## Calculated maximum atomic spin moment and maximum gap near the Fermi level across point defects in crystals that contain niobium

Below are 9 point defects in crystals that contain niobium. For each one the table gives the maximum atomic spin moment and maximum gap near the Fermi level, as calculated with PBEsol in Quantum ESPRESSO 7.5. The geometries come from an earlier relaxation with PBE.

| crystal | crystal structure | defect | max. spin moment of an atom (μB) | max. gap near the Fermi level (eV) |
|---|---|---|---|---|
| TaNbO5 | Pmm2 | O interstitial, cell of 29 atoms | 1.367 | 0.940 |
| NaNbO3 | R3c | 16.7% N | 0.566 | 0.972 |
| YNbO4 | P2_1 | Cu interstitial, cell of 25 atoms | 0.158 | 1.695 |
| NbBO4 | I4_1/amd | Nb vacancy, cell of 35 atoms | 0.433 | 1.728 |
| LaScNb2O8 | I-4 | Nb vacancy (site 1 of 2), cell of 23 atoms | 0.820 | 1.939 |
| Na2TaNbO6 | R-3 | Na-on-Nb antisite, cell of 40 atoms | 0.378 | 1.964 |
| Li2TaNbO6 | R3 | Ta vacancy, cell of 39 atoms | 0.827 | 2.160 |
| LiNbGeO5 | Pnma | Li-on-Nb antisite, cell of 32 atoms | 1.084 | 2.542 |
| Y2TaNbO8 | P2 | Nb-on-Y antisite (site 2 of 2), cell of 24 atoms | 0.697 | 3.208 |

In this table, maximum atomic spin moment and maximum gap near the Fermi level show no clear relation to each other. For maximum gap near the Fermi level, the extremes are the Nb-on-Y antisite in Y2TaNbO8 (3.208 eV), with the largest value, and the O interstitial in TaNbO5 (0.940 eV), with the smallest value.